This table holds calculated density and volume per atom for 13 elemental crystals. The method was optB86b-vdW, and the program was VASP.

| crystal | structure | density (g/cm³) | volume per atom (Å³) |
|---|---|---|---|
| Ne | fcc | 1.836 | 18.25 |
| Si | I-43m | 2.095 | 22.26 |
| Si | Cmcm | 2.138 | 21.81 |
| S | P3_221 | 2.235 | 23.82 |
| Si | Ia-3 | 2.540 | 18.36 |
| Se | P3_221 | 5.202 | 25.21 |
| As | Cmce | 5.422 | 22.95 |
| Te | P3_221 | 6.354 | 33.35 |
| Nb | bcc | 8.558 | 18.03 |
| Bi | R-3m | 9.795 | 35.43 |
| Ag | P6_3/mmc | 10.450 | 17.14 |
| Ta | Pm-3n | 16.336 | 18.39 |
| Ir | hcp | 22.095 | 14.45 |

Knowing the density of a crystal here says little about its volume per atom. For reference: density equals mean atomic mass divided by volume per atom, times 1.6605 to go from u/Å³ to g/cm³. Volume per atom ranges from 14.45 Å³ for Ir to 35.43 Å³ for Bi.